**Calculated band gap, electron affinity and surface energy of films with (100) faces that contain bromine**

For 14 films with (100) faces that contain bromine we calculated the band gap, electron affinity and surface energy with PBEsol, using VASP. The results are collected in the table below.

| crystal | crystal structure | film | band gap (eV) | electron affinity (eV) | surface energy (J/m²) |
|---|---|---|---|---|---|
| K2HBrO(100) | P2_1/m | 19.0 Å | 3.4 | 1.076 | 0.192 |
| Na5Br2Cl3(100) | C2/m | 18.2 Å | 4.4 | 2.030 | 0.220 |
| CsSrBr3(100) | Pnma | 12.6 Å | 4.1 | 2.545 | 0.215 |
| LiCuBr2(100) | Pmn2_1 | 4.0 Å | 2.6 | 2.804 | 0.139 |
| CsPbBr3(100) | I4/mcm | 16.2 Å | 2.1 | 3.680 | 0.131 |
| LiSbBr2F2(100) | Pmn2_1 | 3.9 Å | 3.0 | 3.768 | 0.080 |
| PbHBrO(100) | Pnma | 10.9 Å | 2.7 | 3.811 | 0.329 |
| PbBr2(100) | rutile | 14.1 Å | 2.7 | 3.844 | 0.137 |
| Mg3Br4F2(100) | I4/mmm | 11.6 Å | 3.4 | 3.846 | 0.175 |
| Cs2SnBrCl5(100) | I4mm | 7.4 Å | 2.6 | 4.408 | 0.091 |
| In2PBr(100) | Pmn2_1 | 8.3 Å | 0.5 | 4.492 | 0.130 |
| Ag5Br2Cl3(100) | Immm | 5.9 Å | 0.5 | 4.846 | 0.407 |
| Cd3Br4F2(100) | I4/mmm | 15.8 Å | 1.8 | 5.295 | 0.111 |
| LiAlBr4(100) | Cmmm | 16.8 Å | 0.8 | 5.367 | 0.440 |

At 5.367 eV, the electron affinity of LiAlBr4(100) is the largest in the set. The smallest value, 1.076 eV, belongs to K2HBrO(100). A larger band gap is, on the whole, accompanied by a smaller electron affinity. The comparison of Mg3Br4F2(100) with LiCuBr2(100) runs counter to this trend. Although Mg3Br4F2(100) has the larger band gap of the two (3.4 eV against 2.6 eV), its electron affinity is larger (3.846 eV against 2.804 eV).